We calculated the longitudinal speed of sound, band gap and refractive index of 10 crystals of space group Cc with PBEsol, using the unnamed plane-wave code, and collect the results in the table below.

| crystal | longitudinal speed of sound (km/s) | band gap (eV) | long-wavelength refractive index |
|---|---|---|---|
| Ge2SiN4 | 8.50 | 2.564 | 2.32 |
| Al2TeSeS | 3.71 | 2.461 | 2.48 |
| ZnBeCdTe3 | 3.76 | 1.544 | 2.92 |
| TiGeN2O | 6.13 | 2.594 | 2.22 |
| GaInTeS2 | 2.99 | 1.599 | 2.57 |
| AlGaInN3 | 7.16 | 1.665 | 2.46 |
| AlGaTeS2 | 3.76 | 1.935 | 2.54 |
| NaH3SeO5 | 3.91 | 3.811 | 1.56 |
| In2SeS2 | 2.86 | 1.390 | 2.63 |
| Ca2MgSe3 | 3.88 | 2.864 | 2.06 |

Of all entries, the longitudinal speed of sound is highest for Ge2SiN4, at 8.50 km/s, and lowest for In2SeS2, at 2.86 km/s. A higher longitudinal speed of sound is, for most of the crystals, accompanied by a lower refractive index. Comparing Ge2SiN4 and NaH3SeO5 shows a deviation from this behaviour, since Ge2SiN4 combines a higher longitudinal speed of sound (8.50 km/s against 3.91 km/s) with a refractive index that is higher (2.32 against 1.56).

It is well established that PBEsol tends to give band gaps smaller than those measured. The calculations leave open whether all of the crystals considered can be made, as some of them exist only on paper.